# Minimum direct gap and effective electron mass of sheets that contain sulfur

Each of the 9 sheets that contain sulfur below appears with its minimum direct gap and effective electron mass. The values come from calculations with r2SCAN+D3(BJ) in VASP.

| crystal | form | minimum direct gap (eV) | electron mass (mₑ) |
|---|---|---|---|
| SnSeS | 5 layers | 0.902 | 0.354 |
| Mo4Se5S3 | single layer | 1.649 | 0.488 |
| Zr2PtSnS8 | single layer | 1.342 | 0.413 |
| ZrHfTiS6 | 2 layers | 1.398 | 0.588 |
| In2SeS | 4 layers | 1.306 | 0.187 |
| HfS2 | 3 layers | 2.311 | 0.470 |
| ZrSn2S6 | single layer | 1.775 | 0.710 |
| GaSb3Te2SeS3 | single layer | 0.745 | 0.371 |
| Hf3SeS5 | single layer | 2.107 | 0.434 |

At the top of the range in minimum direct gap stands HfS2 with 2.311 eV. At the bottom stands GaSb3Te2SeS3 with 0.745 eV. The effective electron mass and the minimum direct gap mostly rise together in this table. Compare ZrHfTiS6 with Hf3SeS5: the effective electron mass of ZrHfTiS6, 0.588 mₑ, exceeds that of Hf3SeS5, 0.434 mₑ, yet the minimum direct gap of ZrHfTiS6, 1.398 eV, is smaller than the 2.107 eV of Hf3SeS5. Another pair runs against the tendency. Although ZrSn2S6 shows the larger effective electron mass (0.710 mₑ, compared with 0.470 mₑ for HfS2), its minimum direct gap of 1.775 eV is smaller than that of HfS2 (2.311 eV). Of the crystals in the table, 3 contain hafnium. Their mean minimum direct gap is 1.939 eV, against 1.286 eV for the remainder.